**Table of calculated band gaps: crystals that contain tin**

For 8 crystals that contain tin, the band gaps were calculated with B3PW91, using PySCF 2.15.1. The results are given in the table below. Structural relaxation was done in advance with PBEsol, and these calculations start from the relaxed structures. The mean atomic mass in the table is not a result of the calculations. It follows directly from the formula.

```
crystal,mean atomic mass (u),band gap (eV)
TiSnS4 (I-4),49,2.3
SnO2 (rutile),50,2.7
SnC (zinc blende),65,2.5
SiSn (wurtzite),73,1.2
TiPdSn (half-Heusler),91,1.3
ZrPdSn (half-Heusler),105,1.2
Sn3PbSe4 (Pm-3m),110,0.0
HfPdSn (half-Heusler),135,1.1
```

The largest band gap in the table belongs to SnO2 (2.7 eV), and the smallest belongs to Sn3PbSe4 (0.0 eV). The band gap and the mean atomic mass mostly move in opposite directions. A crystal with a larger band gap usually has a lower mean atomic mass. Comparing SnO2 with TiSnS4 shows an exception. The band gap of SnO2 is larger (2.7 eV against 2.3 eV), while its mean atomic mass is higher (50 u against 49 u). For TiPdSn 1.3 eV, ZrPdSn 1.2 eV, HfPdSn 1.1 eV, where a single element moves down its group, the band gap goes down at each step.